Calculated substitution energy and change in volume per atom of point defects in crystals that contain aluminium

The table below lists the substitution energy and change in volume per atom of 9 point defects in crystals that contain aluminium, which we calculate with PBEsol in the unnamed code.

| crystal | crystal structure | defect | substitution energy (eV) | change in volume (%) |
|---|---|---|---|---|
| Ba3Al3Ga2 | P6_3/mmc | Cu-doped, cell of 32 atoms | 0.97 | -0.4 |
| Mg2Al3GaO8 | R-3m | Co-doped, cell of 28 atoms | 5.14 | -0.2 |
| AlGa8Ni6 | R-3 | Zn-doped, cell of 30 atoms | 0.41 | -0.1 |
| AlGa7As8 | Pm | Ge-doped, cell of 32 atoms | 1.14 | 0.1 |
| AlGa3As2P2 | Cm | Ge-doped, cell of 32 atoms | 1.51 | 0.7 |
| AlN | wurtzite | Ir-doped, cell of 48 atoms | 7.48 | 0.8 |
| Al4NiRu3 | Im-3m | Pt-doped, cell of 32 atoms | -0.97 | 0.9 |
| LiAl10CuO16 | P2/m | Zn-doped, cell of 28 atoms | 3.10 | 1.1 |
| AlAgO2 | R-3m | Ga-doped, cell of 28 atoms | 2.96 | 1.2 |

The change in volume per atom ranges from -0.4 % for Cu-doped Ba3Al3Ga2 to 1.2 % for Ga-doped AlAgO2. We find no clear connection between the substitution energy and the change in volume per atom of these crystals. For the crystals that contain gallium, 5 in number, the mean change in volume per atom is 0.0 %, while the remaining crystals average 1.0 %. Each defect is neutral, and its energy counts the atoms it adds or removes against the pure elements.